## A table of crystals that contain oxygen with net spin moment per atom and density of states near the Fermi level

So we have 12 crystals that contain oxygen. For each, the table shows the net spin moment per atom and density of states near the Fermi level, calculated with PBEsol. The code was PySCF 2.15.1.

```
crystal,structure,net moment per atom (μB),DOS within 0.2 eV of the Fermi level (states/eV per atom)
Pr2TeO2,P-3m1,0.829,2.13
SrFeCO2,P4/mmm,0.341,0.33
CoNiO2,P4/mmm,1.046,1.44
EuO,rock salt,3.497,0.48
Pr2SeO2,P-3m1,0.800,2.69
TiAl2BiO6,P4/mmm,0.100,0.26
Ba2FeMoO6,Fm-3m,0.400,0.18
CrCoBi2O6,P4mm,0.297,0.31
NbVO4,Cmmm,0.301,0.55
Ba2NbVO6,P4/mmm,0.155,0.28
NdVO3,cubic perovskite,0.724,1.32
Ba2TaVO6,P4/mmm,0.176,0.27
```

Put the net spin moment per atom next to the density of states near the Fermi level. Mostly, when one goes up, so does the other. The trend isn't perfect. Compare EuO with Pr2SeO2. Net spin moment per atom: 3.497 μB and 0.800 μB. Density of states near the Fermi level: 0.48 states/eV per atom and 2.69 states/eV per atom. So EuO has the larger net spin moment per atom, but its density of states near the Fermi level is lower.